**Calculation of estimated Vickers hardness, mean nearest-neighbour distance and Debye temperature for crystals that contain silicon**

For 7 crystals that contain silicon, the estimated Vickers hardness, mean nearest-neighbour distance and Debye temperature were calculated with MACE-MPA-0 using MACE 0.3.16, and the values are given below. It should be kept in mind that the mean atomic mass is given by the formula alone.

```
crystal,structure,mean atomic mass (u),estimated Vickers hardness (GPa),mean nearest-neighbour distance (Å),elastic Debye temperature (K)
Si7GeC8,R3m,22.8,23,1.9050,980
Si4SnC5,I-4,29.1,20,1.9281,824
SiGe7Sn2C10,C2,44.7,15,2.0017,585
Si7Ge3,R3m,41.4,7,2.3831,454
Si9Ge5,R3m,44.0,7,2.3887,436
Si7Ge8Sn,Cm,56.0,6,2.4226,353
SiGe2Sn,Pmm2,73.0,4,2.4937,275
```

The estimated Vickers hardness ranges from 4 GPa for SiGe2Sn to 23 GPa for Si7GeC8. Crystals with a higher estimated Vickers hardness tend to have a higher Debye temperature as well.